## Crystals that contain beryllium compared by density and volume per atom

This table gives calculated density and volume per atom of 8 crystals that contain beryllium. The calculations were done with PBE in the unnamed code. Mean atomic mass follows from the formula alone and is not a result of the calculations.

```json
[
  {"crystal": "BeH2", "structure": "P2", "density (g/cm³)": 0.71, "mean atomic mass (u)": 4, "volume per atom (Å³)": 8.6},
  {"crystal": "BeH", "structure": "Pnma", "density (g/cm³)": 1.28, "mean atomic mass (u)": 5, "volume per atom (Å³)": 6.5},
  {"crystal": "Be2P", "structure": "P-6m2", "density (g/cm³)": 1.92, "mean atomic mass (u)": 16, "volume per atom (Å³)": 14.1},
  {"crystal": "ScBe", "structure": "Cmcm", "density (g/cm³)": 2.70, "mean atomic mass (u)": 27, "volume per atom (Å³)": 16.6},
  {"crystal": "BeTe", "structure": "Cmmm", "density (g/cm³)": 3.71, "mean atomic mass (u)": 68, "volume per atom (Å³)": 30.6},
  {"crystal": "Be3CdSe4", "structure": "P-42m", "density (g/cm³)": 3.82, "mean atomic mass (u)": 57, "volume per atom (Å³)": 24.7},
  {"crystal": "BeTe2", "structure": "P3m1", "density (g/cm³)": 4.97, "mean atomic mass (u)": 88, "volume per atom (Å³)": 29.4},
  {"crystal": "Be3TeSe2", "structure": "P6/mmm", "density (g/cm³)": 5.23, "mean atomic mass (u)": 52, "volume per atom (Å³)": 16.5}
]
```

The volume per atom ranges from 6.5 Å³ for BeH to 30.6 Å³ for BeTe. Most crystals with a larger volume per atom also have a higher mean atomic mass, with some exceptions. The trend does not always hold. BeH2 has a larger volume per atom than BeH (8.6 Å³ against 6.5 Å³), yet its mean atomic mass is lower: 4 u compared with 5 u. Crystals that contain tellurium, 3 in number, average 25.5 Å³ in volume per atom, compared with 14.1 Å³ for the rest.